Here we have 10 films with (111) faces that contain tin, and for each one the table lists the surface energy, band gap and mean nearest-neighbour distance, all calculated with PBEsol in VASP.

```
crystal        crystal structure    film  surface energy (J/m²)  band gap (eV)  mean nearest-neighbour distance (Å)
SnF2(111)               fluorite  10.0 Å                    0.2          2.988                                2.386
Ni3Sn(111)            Cu3Au type   6.4 Å                    1.6          0.000                                2.525
Cs2SnCl6(111)              Fm-3m  17.9 Å                    0.1          2.717                                2.710
PtSn2(111)              fluorite   7.4 Å                    0.6          0.000                                2.769
Mg2Sn(111)          antifluorite  11.7 Å                    0.5          0.197                                2.865
Cs2SnBr6(111)              Fm-3m  18.7 Å                    0.1          1.430                                2.878
Cs2SnI6(111)               Fm-3m   6.7 Å                    0.1          0.567                                3.095
Mg3Sn(111)            Cu3Au type  12.8 Å                    0.6          0.000                                3.113
YSn3(111)             Cu3Au type   5.4 Å                    0.6          0.000                                3.247
LaSn3(111)            Cu3Au type   8.2 Å                    0.6          0.000                                3.268
```

On the whole, band gap and surface energy pull in opposite directions, in the sense that crystals whose band gap is larger mostly have a lower surface energy. Take SnF2(111) and Cs2SnBr6(111), though. The band gap of SnF2(111) is larger, 2.988 eV to 1.430 eV, but its surface energy, at 0.2 J/m², is higher than the 0.1 J/m² of Cs2SnBr6(111). If we take just the 3 crystals that contain caesium, their band gap averages 1.571 eV, against 0.455 eV for the other crystals.